# On the electron affinity, minimum direct gap and ionisation energy of films with (100) faces

The table lists the electron affinity, minimum direct gap and ionisation energy of 9 films with (100) faces, calculated with LDA in Quantum ESPRESSO 7.5. Before these calculations, the structures were relaxed with r2SCAN.

```
crystal       crystal structure    film  electron affinity (eV)  minimum direct gap (eV)  ionisation energy (eV)
V2O5(100)                  Pmmn   7.1 Å                     6.0                    2.099                   7.975
SiO2(100)                C222_1  13.0 Å                     5.1                    2.016                   7.151
Cd2TeSe(100)             Pmn2_1   8.9 Å                     4.5                    1.224                   5.684
PbHBrO(100)                Pnma  10.9 Å                     4.1                    2.818                   6.817
GaB2N3(100)                Imm2   8.2 Å                     4.0                    2.369                   6.101
SiC(100)                   C2/m  19.9 Å                     3.8                    0.852                   4.326
HfO2(100)                Pca2_1  10.4 Å                     3.3                    4.123                   7.413
Sc3InN4(100)             I4/mmm   4.5 Å                     3.0                    1.305                   4.288
NaBF4(100)                 Cmcm   6.8 Å                     1.9                    7.876                   9.720
```

No crystal here exceeds NaBF4(100) in minimum direct gap, and none falls below SiC(100). The minimum direct gap and the ionisation energy mostly rise together: crystals with a larger minimum direct gap usually show a higher ionisation energy. PbHBrO(100) and V2O5(100) depart from this pattern. The minimum direct gap is larger for PbHBrO(100) (2.818 eV) than for V2O5(100) (2.099 eV), yet the ionisation energy of PbHBrO(100), at 6.817 eV, is lower than the 7.975 eV found for V2O5(100).